## Computed shear modulus, formation energy and Debye temperature of crystals of four elements

We report the shear modulus, formation energy and Debye temperature of 12 crystals of four elements. All values were computed with MACE-MPA-0 in MACE.

| crystal | structure | shear modulus (GPa) | formation energy (eV/atom) | elastic Debye temperature (K) |
|---|---|---|---|---|
| LaInRh2Sn | I4mm | 12.90 | -0.611 | 147 |
| ZnCdHg2S4 | P-42m | 17.97 | -0.421 | 200 |
| NiCu3Ag2Sn2 | Pm | 24.36 | 0.036 | 218 |
| Al2Ga2Sb3As | P-4m2 | 26.44 | -0.198 | 260 |
| LiNbSO | Pmm2 | 26.57 | -1.555 | 350 |
| SrNbAsO6 | P312 | 40.10 | -2.388 | 407 |
| Li4AlGa3O8 | C2 | 45.63 | -2.332 | 528 |
| GaInB2N4 | P2/m | 47.00 | -0.371 | 468 |
| SmYCuO4 | I4mm | 56.48 | -2.793 | 413 |
| ScAl2BiO6 | P-3m1 | 70.35 | -2.730 | 515 |
| Zn4SiGe3O12 | R3 | 100.48 | -1.755 | 636 |
| Zn2SiGeN4 | Pc | 100.83 | -0.541 | 645 |

Zn2SiGeN4 has the highest Debye temperature in the table, at 645 K. LaInRh2Sn has the lowest, at 147 K. Crystals with a higher Debye temperature tend to have a higher shear modulus. The trend is not strict. Li4AlGa3O8 and SmYCuO4 form an exception. Li4AlGa3O8 leads in Debye temperature, with 528 K against 413 K. Its shear modulus is lower nonetheless, with 45.63 GPa against 56.48 GPa. We separate the 6 crystals that contain oxygen from the rest. Their mean Debye temperature is 475 K, against 323 K for the others.